### Computed maximum gap near the Fermi level and maximum atomic spin moment across point defects in crystals that contain potassium

This table covers 8 point defects in crystals that contain potassium. Their maximum gap near the Fermi level and maximum atomic spin moment come from LDA calculations run in SIESTA. The crystal structures were relaxed beforehand with r2SCAN.

| crystal | crystal structure | defect | max. gap near the Fermi level (eV) | max. spin moment of an atom (μB) |
|---|---|---|---|---|
| K2Te | antifluorite | Sb-doped, cell of 24 atoms | 1.19 | 0.7 |
| K3NbO8 | I-42m | 16.7% Ca | 2.63 | 0.4 |
| KH | rock salt | K vacancy, cell of 31 atoms | 3.09 | 0.1 |
| K3I2Cl | P-3m1 | S-doped, cell of 24 atoms | 3.17 | 0.9 |
| KFeCl4 | P2_1/c | Cl vacancy (site 2 of 4), cell of 23 atoms | 1.09 | 3.8 |
| KNiF3 | cubic perovskite | Tl-doped, cell of 30 atoms | 0.84 | 1.4 |
| RbKIBr | P4/mmm | Te-doped, cell of 32 atoms | 2.95 | 0.8 |
| K5SnAs3 | P2_1/c | As vacancy (6-fold site), cell of 35 atoms | 0.29 | 0.1 |

The maximum gap near the Fermi level and the maximum atomic spin moment vary here without an evident connection.